We calculated the mean nearest-neighbour distance and surface energy of 14 films with (10-10) faces with PET-MAD-S 1.6 in UPET and give the results in the table.

| crystal | crystal structure | film | mean nearest-neighbour distance (Å) | surface energy (J/m²) |
|---|---|---|---|---|
| Hf2TiC3(10-10) | P-3m1 | 5.6 Å | 2.073 | 3.924 |
| HfTiC2(10-10) | R-3m | 5.5 Å | 2.032 | 4.135 |
| CuAuSb2(10-10) | P-3m1 | 15.1 Å | 2.670 | 0.395 |
| Cd3TeSe2(10-10) | P6_3mc | 3.8 Å | 2.612 | 0.255 |
| TaN(10-10) | P-62m | 10.5 Å | 2.009 | 3.459 |
| Re2C(10-10) | P6_3/mmc | 5.0 Å | 2.048 | 3.252 |
| TaNbC2(10-10) | R-3m | 3.7 Å | 2.101 | 3.023 |
| SrMg2(10-10) | P6_3/mmc | 11.1 Å | 3.316 | 0.577 |
| ZrSiC2(10-10) | P6_3mc | 5.7 Å | 1.895 | 1.422 |
| AuSn(10-10) | NiAs type | 7.6 Å | 2.792 | 0.674 |
| Zr2CN(10-10) | P-3m1 | 11.2 Å | 2.273 | 2.558 |
| Pt(10-10) | hcp | 9.6 Å | 2.723 | 1.213 |
| PtIr(10-10) | R-3m | 4.0 Å | 2.612 | 2.139 |
| Sc2In(10-10) | P6_3/mmc | 8.6 Å | 2.951 | 1.393 |

Crystals with a larger mean nearest-neighbour distance mostly have a lower surface energy, though not in every case. Sc2In(10-10) and Cd3TeSe2(10-10) go the other way. Although the mean nearest-neighbour distance of Sc2In(10-10) is larger (2.951 Å versus 2.612 Å), its surface energy of 1.393 J/m² is higher than the 0.255 J/m² found for Cd3TeSe2(10-10). Hf2TiC3(10-10) and ZrSiC2(10-10) also go against the trend. Hf2TiC3(10-10) has the larger mean nearest-neighbour distance (2.073 Å against 1.895 Å), yet its surface energy is higher (3.924 J/m² against 1.422 J/m²). The largest mean nearest-neighbour distance in the set belongs to SrMg2(10-10) at 3.316 Å, the smallest to ZrSiC2(10-10) at 1.895 Å.